Table of mean nearest-neighbour distance and surface energy for films with (001) faces

Using MACE 0.3.16 and MACE-MPA-0, we calculated the mean nearest-neighbour distance and surface energy for 17 films with (001) faces, and the table shows the results.

| crystal | crystal structure | film | mean nearest-neighbour distance (Å) | surface energy (J/m²) |
|---|---|---|---|---|
| HfN(001) | rock salt | 6.7 Å | 2.231 | 1.4 |
| ZrSi(001) | Cmcm | 17.0 Å | 2.576 | 1.9 |
| Sc2GaN3(001) | I4/mmm | 19.7 Å | 2.097 | 1.1 |
| VO2(001) | C2/m | 12.3 Å | 1.815 | 0.5 |
| Ti2Pd3(001) | Cmcm | 6.8 Å | 2.641 | 1.4 |
| ScGaO3(001) | Pnma | 7.5 Å | 1.981 | 1.4 |
| MnFe2(001) | I4/mmm | 21.1 Å | 2.456 | 2.7 |
| Y(001) | fcc | 9.9 Å | 3.347 | 0.6 |
| FeMoSi2(001) | P2_1 | 14.0 Å | 2.361 | 2.3 |
| TaGaAs(001) | C2 | 18.0 Å | 2.635 | 1.2 |
| SrCO3(001) | Pnma | 17.0 Å | 1.553 | 0.7 |
| HfO2(001) | P4_2/mnm | 9.6 Å | 1.982 | 1.8 |
| LaSb(001) | rock salt | 6.5 Å | 3.244 | 0.5 |
| ZrAg(001) | P4/nmm | 6.5 Å | 2.902 | 2.2 |
| CaAg(001) | Cmcm | 4.7 Å | 2.973 | 0.6 |
| Mo(001) | bcc | 6.3 Å | 2.631 | 3.2 |
| Ni4W(001) | I4/m | 3.6 Å | 2.446 | 2.6 |

Y(001) has the largest mean nearest-neighbour distance in the table, at 3.347 Å, and SrCO3(001) the smallest, at 1.553 Å. In this table, surface energy and mean nearest-neighbour distance show no clear connection.